### Maximum atomic spin moment, density of states near the Fermi level and mean nearest-neighbour distance of films with (10-10) faces

Below are maximum atomic spin moment, density of states near the Fermi level and mean nearest-neighbour distance for 8 films with (10-10) faces. The values were computed with PBEsol, using the unnamed code.

```
crystal            crystal structure    film  max. spin moment of an atom (μB)  DOS within 0.2 eV of the Fermi level (states/eV per atom)  mean nearest-neighbour distance (Å)
Co3Ni2Ir(10-10)                P-3m1   4.4 Å                               1.9                                                        1.5                               2.3622
MgCo2(10-10)                P6_3/mmc   4.1 Å                               1.6                                                        1.6                               2.4109
Co(10-10)                        hcp   6.4 Å                               1.8                                                        0.9                               2.3996
InNi3(10-10)                P6_3/mmc  13.7 Å                               0.4                                                        1.1                               2.4741
CrFe2(10-10)                   P-3m1  10.3 Å                               2.3                                                        1.1                               2.3606
TiCrSb2(10-10)                 P-3m1   7.0 Å                               2.8                                                        0.7                               2.6968
FeSn(10-10)                   P6/mmm   7.5 Å                               2.3                                                        0.9                               2.5868
Ba2TiMnSe6(10-10)              P-3m1   6.0 Å                               2.7                                                        0.3                               2.6153
```

Maximum atomic spin moment: maximum 2.8 μB (TiCrSb2(10-10)), minimum 0.4 μB (InNi3(10-10)). As a tendency, maximum atomic spin moment is smaller in crystals whose density of states near the Fermi level is higher. The tendency does not hold for CrFe2(10-10) and Co(10-10). Although the density of states near the Fermi level of CrFe2(10-10) (1.1 states/eV per atom) is higher than that of Co(10-10) (0.9 states/eV per atom), its maximum atomic spin moment (2.3 μB) is larger than that of Co(10-10) (1.8 μB).